## Calculated maximum shift of a host atom and gap between filled and empty levels for point defects in crystals that contain zinc

Below are the maximum shift of a host atom and gap between filled and empty levels of 10 point defects in crystals that contain zinc. None of these values is measured: each was calculated with r2SCAN, using VASP 6.6.1.

```
crystal      crystal structure                                               defect  max. shift of a host atom (Å)  gap between filled and empty levels (eV)
Mg3ZnSiGeO8               P3m1            O vacancy (site 3 of 4), cell of 27 atoms                           0.14                                      2.93
ZnCd3SeS3                  R3m                   Se-on-S antisite, cell of 32 atoms                           0.10                                      1.50
ZnCd2TeSe2                P3m1                  Zn-on-Te antisite, cell of 24 atoms                           0.44                                      0.00
LiZnP             half-Heusler                         Li vacancy, cell of 23 atoms                           0.06                                      0.00
ZnGeP2                   I-42d                         Zn vacancy, cell of 31 atoms                           0.13                                      0.00
Zn2AlGa3O8                R-3m                         Zn vacancy, cell of 27 atoms                           0.12                                      0.17
Ba2ZnWO6                 Fm-3m                          O vacancy, cell of 29 atoms                           0.65                                      1.06
NaZnAs                  P4/nmm                         Zn vacancy, cell of 23 atoms                           0.15                                      0.00
MgZn2O3                   P3m1            O vacancy (site 5 of 6), cell of 35 atoms                           0.32                                      1.91
Mg4ZnO5                   C2/m  O vacancy (next to 4 Mg and 2 Zn), cell of 29 atoms                           0.33                                      3.41
```

Averaged over the 3 crystals that contain magnesium, the gap between filled and empty levels is 2.75 eV. The remaining crystals average 0.39 eV. No clear trend links the maximum shift of a host atom to the gap between filled and empty levels in these results.